Computed electron affinity and band gap for films that contain aluminium

This report covers 9 films that contain aluminium. Their electron affinity and band gap were obtained from RPBE calculations carried out in Quantum ESPRESSO and are given in the following table. All calculations start from structures that had previously been relaxed with PBEsol.

| crystal | crystal structure | film | electron affinity (eV) | band gap (eV) |
|---|---|---|---|---|
| AlSb(11-20) | wurtzite | 6.5 Å | 4.40 | 0.531 |
| InAlSb2(11-20) | P3m1 | 11.2 Å | 3.79 | 0.887 |
| AlGaAsN(11-20) | P3m1 | 7.0 Å | 3.77 | 0.997 |
| AlGa2AsP2(010) | Imm2 | 7.8 Å | 4.06 | 1.187 |
| AlInAsP(010) | Cc | 12.2 Å | 3.94 | 1.289 |
| AlGa2P3(100) | I-4m2 | 7.7 Å | 4.12 | 1.334 |
| AlGaPN(11-20) | P3m1 | 3.5 Å | 3.00 | 2.480 |
| Al2O3(11-20) | R-3 | 4.8 Å | 3.25 | 3.631 |
| Al3GaO6(0001) | – | 9 Å, Ga at the surface | 2.20 | 3.994 |

- On the whole, band gap and electron affinity move in opposite directions across the table, although individual crystals depart from this.
- AlGa2P3(100) and InAlSb2(11-20) form an exception: the larger band gap belongs to AlGa2P3(100) (1.334 eV, compared with 0.887 eV), whereas its electron affinity (4.12 eV) is larger than that of InAlSb2(11-20) (3.79 eV).
- Of the crystals in the table, Al3GaO6(0001) has the largest band gap, at 3.994 eV, and AlSb(11-20) the smallest, at 0.531 eV.